The table below lists the band gaps of 11 crystals that contain phosphorus, which I calculated with r2SCAN in VASP. The geometries come from an earlier relaxation with PBE. I did not calculate the mean atomic mass. It is fixed by the formula of each crystal.

| crystal | structure | band gap (eV) | mean atomic mass (u) |
|---|---|---|---|
| In2AsP | P-4m2 | 0.33 | 83.9 |
| In3SbPN | P3m1 | 0.00 | 85.2 |
| In6Sb5P | P-4m2 | 0.00 | 110.7 |
| InBP2 | P3m1 | 0.00 | 46.9 |
| InB2P3 | R3 | 0.69 | 38.2 |
| Sc2AsPO8 | I-4m2 | 4.42 | 27.0 |
| Ga4AsPN2 | Pmm2 | 0.00 | 51.6 |
| In2AsP | Pmn2_1 | 0.29 | 83.9 |
| Al2B2PN3 | Cm | 1.98 | 18.6 |
| Al2PN | Pmc2_1 | 0.97 | 24.7 |
| Si3P4 | P6_3/m | 0.21 | 29.7 |

Sorting by band gap roughly reverses the order by mean atomic mass, since larger band gaps tend to come with lower mean atomic masses. One pair that does not fit is In2AsP (P-4m2) (band gap 0.33 eV, mean atomic mass 83.9 u) and InBP2 (band gap 0.00 eV, mean atomic mass 46.9 u). The band gap of In2AsP (P-4m2) is larger, and still its mean atomic mass is higher.